Worked example: minimum direct gap and surface energy of films that contain gallium

Here 9 films that contain gallium are compared by their minimum direct gap and surface energy, each value calculated with PBE as implemented in VASP.

| crystal | crystal structure | film | minimum direct gap (eV) | surface energy (J/m²) |
|---|---|---|---|---|
| AlGaO3(0001) | R-3 | 17.9 Å | 3.56 | 0.922 |
| CsGaS2(100) | C2/c | 10.7 Å | 2.52 | 0.181 |
| LiGaS2(11-20) | R3m | 5.4 Å | 2.42 | 0.228 |
| Al2Ga2PN3(11-20) | P3m1 | 5.0 Å | 1.48 | 1.053 |
| GaCuAsBr(11-20) | R3m | 6.1 Å | 1.08 | 0.309 |
| AlGa2Sb2As(010) | Imm2 | 4.3 Å | 1.06 | 0.404 |
| AlGaCu2O4(11-20) | P-3m1 | 5.9 Å | 0.98 | 0.935 |
| GaSb(11-20) | wurtzite | 6.6 Å | 0.98 | 0.404 |
| GaCuS2(11-20) | P3m1 | 5.7 Å | 0.96 | 0.259 |

Plotted against each other, surface energy and minimum direct gap would show no clear trend in this table.